Let's start with the table. It holds the formation energy and bulk modulus of 10 crystals of four elements, all computed with SevenNet-0+D3(BJ) in SevenNet 0.13.0.

| crystal | structure | formation energy (eV/atom) | bulk modulus (GPa) |
|---|---|---|---|
| InSbTeSe2 | R3m | -0.35 | 42 |
| HfSn3SeS7 | Pm | -0.80 | 32 |
| Mg2Cd2TeSe3 | P3m1 | -0.80 | 47 |
| ScAlGaN3 | Cc | -1.30 | 175 |
| LaGa2BiO6 | R3 | -2.21 | 140 |
| Ca3Ga2Cl2O5 | I4/mmm | -2.51 | 83 |
| Mg4SiSnO8 | F-43m | -2.61 | 154 |
| Ti2SiSnO8 | Cmm2 | -2.62 | 222 |
| Sr4ZrTi3O12 | Im-3m | -3.27 | 172 |
| SrCaZr2O6 | Cmmm | -3.31 | 152 |

The bulk modulus and the formation energy mostly pull in opposite directions here. Where the bulk modulus is higher, the formation energy is usually lower. ScAlGaN3 and SrCaZr2O6 go against the trend. ScAlGaN3 has the higher bulk modulus of the two (175 GPa versus 152 GPa), but its formation energy of -1.30 eV/atom is higher than the -3.31 eV/atom we get for SrCaZr2O6. For the 6 crystals that contain oxygen, the formation energy averages -2.75 eV/atom, compared with -0.81 eV/atom for the remaining ones. ScAlGaN3 (175 GPa) and Sr4ZrTi3O12 (172 GPa) are close in bulk modulus. In formation energy they are clearly apart, at -1.30 eV/atom and -3.27 eV/atom. If you scan the formation energy column, the top value belongs to InSbTeSe2 with -0.35 eV/atom and the bottom value to SrCaZr2O6 with -3.31 eV/atom.